Table of volume per atom and formation energy for crystals of space group Pm

This table covers 12 crystals of space group Pm. For each crystal it gives volume per atom and formation energy. The values come from r2SCAN calculations run in VASP.

```
crystal,volume per atom (Å³),formation energy (eV/atom)
MgZn3Cd4Te5Se3,29.92,-0.6994
Zn2Hg2Se3S,25.18,-0.5168
Ir4SiGe3,15.29,-0.4399
NiPd3Pt2SiGe2,14.42,-0.5275
NiIr3Si3Ge,14.14,-0.5936
ZrTiSnPb3O9,13.73,-2.3169
Si8Ge3C5,13.44,0.4017
Y2ScIn5N8,13.02,-0.7407
Al2GaInN4,11.88,-0.9703
Al3GaC3,11.64,-0.1043
Fe3Co2Ni6Pt,11.38,-0.0918
Ta2WCN2,11.36,-0.7704
```

The largest volume per atom in the table is that of MgZn3Cd4Te5Se3, 29.92 Å³. The smallest is that of Ta2WCN2, 11.36 Å³. No clear tendency links the formation energy to the volume per atom in these data.